Table of band gap and effective electron mass for crystals that contain selenium

The workflow computed band gap and effective electron mass for 8 crystals that contain selenium. It used r2SCAN+D3(BJ) as the method and VASP as the program. The results are collected in the following table. The calculations start from structures that had already been relaxed with PBE. The mean atomic mass is fixed by the composition. The calculations play no part in it.

```
crystal       structure  band gap (eV)  electron mass (mₑ)  mean atomic mass (u)
Rb5NaSe3          P-62m           1.50               0.306                 76.36
AlBiSe3             R3c           1.24               0.805                 94.58
Rb5AgSe3          P-62m           1.20               0.301                 85.79
Zn5PbSe3S3         P3m1           0.97               0.887                 72.27
Rb5AuSe3          P-62m           0.93               0.297                 95.69
Bi2Sb2Te3Se3         Cm           0.90               0.166                128.12
Bi2SeO2          I4/mmm           0.74               0.179                105.79
Rb5CuSe3          P-62m           0.62               0.285                 80.87
```

For Zn5PbSe3S3, the effective electron mass is 0.887 mₑ. No other crystal in the table reaches this value. At the other end, Bi2Sb2Te3Se3 has the smallest effective electron mass, 0.166 mₑ. Crystals with a larger effective electron mass mostly have a lower mean atomic mass. The tendency does not hold for every pair. For AlBiSe3, the effective electron mass is larger than for Rb5CuSe3 (0.805 mₑ and 0.285 mₑ), but the mean atomic mass is higher (94.58 u and 80.87 u).